# Antimony-doped crystals: change in volume per atom and distance to the site's neighbours

This entry covers 11 antimony-doped crystals. Their change in volume per atom and distance to the site's neighbours were calculated with r2SCAN, using VASP.

```
crystal	crystal structure	defect	change in volume (%)	mean distance to neighbours (Å)
NbO	Pm-3m	Sb-doped, cell of 24 atoms	2.36	2.26
MgSiN2	Pna2_1	Sb-doped, cell of 32 atoms	3.66	2.40
YRu2Si2	I4/mmm	Sb-doped, cell of 25 atoms	2.53	2.56
AlAs	wurtzite	Sb-doped, cell of 48 atoms	1.10	2.61
SiSn	zinc blende	Sb-doped, cell of 32 atoms	0.67	2.65
Cd3TeSe2	P3m1	Sb-doped, cell of 24 atoms	-0.33	2.77
Si2GeSn	Pmm2	Sb-doped, cell of 24 atoms	2.46	2.80
Cd8SeS7	Cmmm	Sb-doped, cell of 32 atoms	2.29	2.87
LiInSe2	I4_1/amd	Sb-doped, cell of 32 atoms	1.66	2.97
Ge3Sn3TeSe5	P3m1	Sb-doped, cell of 36 atoms	-0.54	3.10
CsBi2	cubic Laves	Sb-doped, cell of 24 atoms	-0.62	3.42
```

The change in volume per atom ranges from -0.62 % for Sb-doped CsBi2 to 3.66 % for Sb-doped MgSiN2. A larger distance to the site's neighbours usually goes with a smaller change in volume per atom here. This is a tendency, not a strict rule. Compare Sb-doped Si2GeSn with Sb-doped AlAs. The distance to the site's neighbours of Sb-doped Si2GeSn is larger, at 2.80 Å versus 2.61 Å. Its change in volume per atom, at 2.46 % versus 1.10 %, is larger all the same. The mean change in volume per atom is 2.33 % for the 4 crystals that contain silicon. It is 0.85 % for the remaining ones.